Calculated distance to the site's neighbours and change in volume per atom for point defects in crystals that contain indium

Below are calculated distance to the site's neighbours and change in volume per atom for 8 point defects in crystals that contain indium. Method: r2SCANh, program: unnamed code.

| crystal | crystal structure | defect | mean distance to neighbours (Å) | change in volume (%) |
|---|---|---|---|---|
| CrIn2TeO8 | Cmmm | F-doped, cell of 24 atoms | 2.00 | 1.0 |
| InAs | zinc blende | 6.25% B | 2.17 | -4.1 |
| CuInS2 | I-42d | Ir-doped, cell of 40 atoms | 2.29 | -1.8 |
| GaInTe2 | I4/mcm | 6.25% S | 2.30 | -1.1 |
| MgInAg2F7 | Imma | Hg-doped, cell of 44 atoms | 2.32 | -0.1 |
| InCuSe2 | I-42d | Re-doped, cell of 32 atoms | 2.41 | -1.7 |
| ZnIn2SnAs4 | I-42m | P-doped, cell of 32 atoms | 2.52 | -0.7 |
| In3AgP2Se2 | P-4m2 | Tl-doped, cell of 32 atoms | 2.60 | 0.4 |

Distance to the site's neighbours and change in volume per atom show no clear connection in this set of crystals. The distance to the site's neighbours runs from 2.00 Å for F-doped CrIn2TeO8 up to 2.60 Å for Tl-doped In3AgP2Se2.